Each row of the table is one of 6 crystals of four elements. The columns give effective hole mass and band gap, calculated with PBE and the program CP2K. All crystal structures had been optimized with PBEsol before the calculations. Keep in mind that PBE tends to give band gaps below the measured values.

```
crystal,structure,hole mass (mₑ),band gap (eV)
HfFe2MoSb2,R3m,1.7,0.4
Al6Sb3As2P,P3m1,0.3,0.5
Al10Sb3As2P5,Pm,0.3,0.7
Ti2SnPbO6,Fm-3m,0.4,1.2
Al4GaInN6,P3m1,0.8,1.5
Al2InB5N8,I-4m2,0.9,3.1
```

Now we compare the effective hole mass with the band gap. In this table, no clear relation between them can be seen. The largest band gap in the table belongs to Al2InB5N8, at 3.1 eV. The smallest belongs to HfFe2MoSb2, at 0.4 eV. Split the table into two groups. The 3 crystals that contain antimony have a mean band gap of 0.5 eV. The others have a mean of 1.9 eV.